Table of point defects in crystals that contain nitrogen with change in volume per atom and density of states near the Fermi level

The table lists change in volume per atom and density of states near the Fermi level for 19 point defects in crystals that contain nitrogen. We compute all values with PBEsol in Quantum ESPRESSO 7.5.

| crystal | crystal structure | defect | change in volume (%) | DOS within 0.4 eV of the Fermi level (states/eV per atom) |
|---|---|---|---|---|
| La3InN | P4/mmm | 25% Bi, −1.2% biaxial strain in the (001) plane | -0.12 | 0.6 |
| Ta2N | CdI2 type | Se-doped, cell of 27 atoms | 4.59 | 0.4 |
| Hf4N3 | R3m | Nb-doped, cell of 28 atoms | -0.75 | 0.4 |
| GaW3N | Pm-3m | 25% S | 5.89 | 0.4 |
| Nb3VC2N2 | P3m1 | 12.5% Cl | 2.20 | 0.4 |
| Ta2V2CrN5 | P3m1 | 20% C | 1.22 | 0.4 |
| TaW2MoN4 | Amm2 | 8.33% C | 0.17 | 0.4 |
| HfTiN2 | P4/mmm | O-doped, cell of 32 atoms | 0.40 | 0.4 |
| HfTiCN | Pm | 25% Cl | 5.36 | 0.4 |
| TaW2N3 | P-6m2 | 16.7% O | 10.95 | 0.4 |
| ZrHfTiN3 | P3m1 | 8.33% P | 4.55 | 0.4 |
| CaN2 | I4/mmm | 25% C | 4.76 | 0.4 |
| TiNbCN | I-4m2 | 25% B | 1.97 | 0.3 |
| ZrHf5N6 | C2/m | 16.7% O | 0.22 | 0.3 |
| NbW2CN2 | Cm | 25% Ta | 0.02 | 0.3 |
| Zr3Hf5N8 | P2/m | 12.5% C | 1.03 | 0.3 |
| HgGeN2 | P3m1 | 25% Li | -5.29 | 0.2 |
| B4AsN3 | P3m1 | 16.7% C | 10.99 | 0.1 |
| YSc7N8 | C2/m | 6.25% O | -0.32 | 0.1 |

We find no clear link between the change in volume per atom and the density of states near the Fermi level for these crystals. The change in volume per atom is largest for B4AsN3 with 16.7% C (10.99 %) and smallest for HgGeN2 with 25% Li (-5.29 %). TaW2N3 with 16.7% O and B4AsN3 with 16.7% C have nearly the same change in volume per atom (10.95 % and 10.99 %), but their density of states near the Fermi level differs clearly: 0.4 states/eV per atom against 0.1 states/eV per atom.